**Calculated mean nearest-neighbour distance and surface energy of films with (100) faces**

For 11 films with (100) faces, the mean nearest-neighbour distance and surface energy were calculated with PET-OMAD-S. The calculations were performed with UPET, and the results are collected in the table.

\begin{tabular}{lrrrr}
\hline
crystal & crystal structure & film & mean nearest-neighbour distance (Å) & surface energy (J/m²) \\
\hline
Nb2C(100) & Pnma & 21.7 Å & 2.1543 & 2.97 \\
GaAlN2(100) & Pca2\_1 & 13.7 Å & 1.8655 & 1.98 \\
CoNiSi4(100) & C2/m & 6.2 Å & 2.2717 & 1.50 \\
AlCu3(100) & Pmmn & 6.3 Å & 2.5429 & 1.48 \\
LiLaTiO4(100) & P4/nmm & 5.6 Å & 1.9917 & 0.78 \\
Ag3Sn(100) & Pmmn & 4.8 Å & 2.8981 & 0.75 \\
KLiZnS2(100) & I-4m2 & 5.9 Å & 2.4369 & 0.70 \\
PbTe(100) & NiAs type & 6.7 Å & 3.1346 & 0.46 \\
CuAsS(100) & Pnma & 11.3 Å & 2.2375 & 0.43 \\
Cd3Hg2Se5(100) & I-4m2 & 6.5 Å & 2.5940 & 0.30 \\
CsSrBr3(100) & Pnma & 8.4 Å & 3.0389 & 0.20 \\
\hline
\end{tabular}

- Where the mean nearest-neighbour distance is larger, the surface energy is mostly lower.
- Counter to this tendency, the surface energy of AlCu3(100) (1.48 J/m²) is higher than that of CuAsS(100) (0.43 J/m²), even though the mean nearest-neighbour distance of AlCu3(100) is larger (2.5429 Å vs 2.2375 Å).
- The mean nearest-neighbour distance is largest for PbTe(100) (3.1346 Å) and smallest for GaAlN2(100) (1.8655 Å).